## Calculated density of states near the Fermi level and work function for films that contain nickel

The table below lists density of states near the Fermi level and work function for 8 films that contain nickel, all calculated with LDA in CP2K. Structures come from an earlier relaxation with PBE.

```
crystal         crystal structure    film  DOS within 0.2 eV of the Fermi level (states/eV per atom)  work function (eV)
MnNi3(111)             Cu3Au type   4.1 Å                                                       1.20                4.80
MnNiGe(11-20)            P6_3/mmc   4.1 Å                                                       0.79                4.60
CoNiGe2(010)               Pmn2_1  16.0 Å                                                       0.70                4.66
In2Ni3Sb2(010)                 Cm   4.1 Å                                                       0.67                4.49
Ga2Ni3Sn2(001)               C2/m   4.9 Å                                                       0.66                4.52
CoNiB2(010)                  Amm2   7.3 Å                                                       0.60                5.16
AlNi(110)               CsCl type   8.2 Å                                                       0.54                4.84
NiSi2(111)               fluorite   9.4 Å                                                       0.37                4.62
```

There is no obvious pattern linking work function to density of states near the Fermi level among these crystals. CoNiB2(010) comes out with the largest work function, 5.16 eV. The smallest work function belongs to In2Ni3Sb2(010), at 4.49 eV.